For 15 crystals that contain cobalt, the elastic constant C33 and volume per atom were calculated with PET-OMat-S in UPET 0.3.1 and are given below.

| crystal | C33 (GPa) | volume per atom (Å³) |
|---|---|---|
| FeCoB2 (I-4m2) | 505.1 | 7.90 |
| CoNi3Si2 (P-3m1) | 340.8 | 10.83 |
| CoNi6Pd (R-3m) | 351.8 | 11.51 |
| Co3IrSi3Ge (R3) | 352.4 | 12.01 |
| Fe2Co3Pt (P-3m1) | 355.6 | 12.15 |
| Al2CoNi2Pt (P4mm) | 180.4 | 12.39 |
| ScCo3P2 (P6/mmm) | 380.4 | 12.49 |
| CoRh (P3m1) | 387.1 | 12.71 |
| ZrCoNiSi2 (I-4m2) | 257.8 | 13.65 |
| Co3Pd3Pt2 (P4mm) | 241.3 | 13.86 |
| FeCo2Pt4 (R-3m) | 333.6 | 14.05 |
| Li2HfCoP2 (P-4m2) | 113.2 | 16.11 |
| CoAgW4 (R-3m) | 350.8 | 16.43 |
| LaCo2Si (R-3m) | 133.6 | 17.44 |
| Ga2CoTe4 (P-42m) | 42.9 | 30.71 |

- Of all entries, the elastic constant C33 is highest for FeCoB2, at 505.1 GPa, and lowest for Ga2CoTe4, at 42.9 GPa.
- Elastic constant C33 and volume per atom mostly move in opposite directions in this set.
- Compare CoRh and CoNi3Si2: elastic constant C33 387.1 GPa and 340.8 GPa, volume per atom 12.71 Å³ and 10.83 Å³. Despite the higher elastic constant C33, CoRh has the larger volume per atom.
- Of the entries, 3 contain iron. Their mean elastic constant C33 is 398.1 GPa, compared with 261.0 GPa for the remainder.